We report the density, formation energy and volume per atom of 10 crystals of 5 elements. Each value was calculated with PET-OMat-S, as implemented in UPET.

| crystal | structure | density (g/cm³) | formation energy (eV/atom) | volume per atom (Å³) |
|---|---|---|---|---|
| HfTi2Nb2C2N3 | Imm2 | 8.026 | -1.17 | 10.88 |
| Ti4Ta2CrAlC4 | P-3m1 | 7.376 | -0.63 | 12.76 |
| HfMn3Fe3Si4Ge2 | P1 | 7.578 | -0.42 | 12.95 |
| Ni4CuAgSnSb | I-4m2 | 9.537 | -0.07 | 14.07 |
| Nb2V2Si4As3P | I4mm | 5.971 | -0.51 | 15.20 |
| Si3Ge2Sn2PbC4 | P1 | 5.804 | 0.62 | 17.22 |
| CaCu2SnSe3S | Cm | 4.537 | -0.66 | 25.38 |
| Al2GaInSe2S4 | Pm | 3.425 | -0.74 | 25.44 |
| CuAgHgSnSe4 | I-4 | 6.154 | -0.26 | 27.21 |
| Sr2Mg3CdBi2Sb2 | Cm | 5.322 | -0.60 | 31.89 |

A higher density is, in most cases, accompanied by a smaller volume per atom. Compared with Ti4Ta2CrAlC4, Ni4CuAgSnSb has a higher density (9.537 g/cm³ against 7.376 g/cm³) but a larger volume per atom (14.07 Å³ against 12.76 Å³), contrary to the trend.

The higher density of Ni4CuAgSnSb follows from its heavier atoms: the mean atomic mass is 80.8 u for Ni4CuAgSnSb and 56.7 u for Ti4Ta2CrAlC4. This outweighs its larger volume per atom. The mean volume per atom is 26.01 Å³ among the 3 crystals that contain selenium and 16.42 Å³ among the rest. The largest volume per atom in the set belongs to Sr2Mg3CdBi2Sb2, at 31.89 Å³, while HfTi2Nb2C2N3 has the smallest volume per atom, at 10.88 Å³.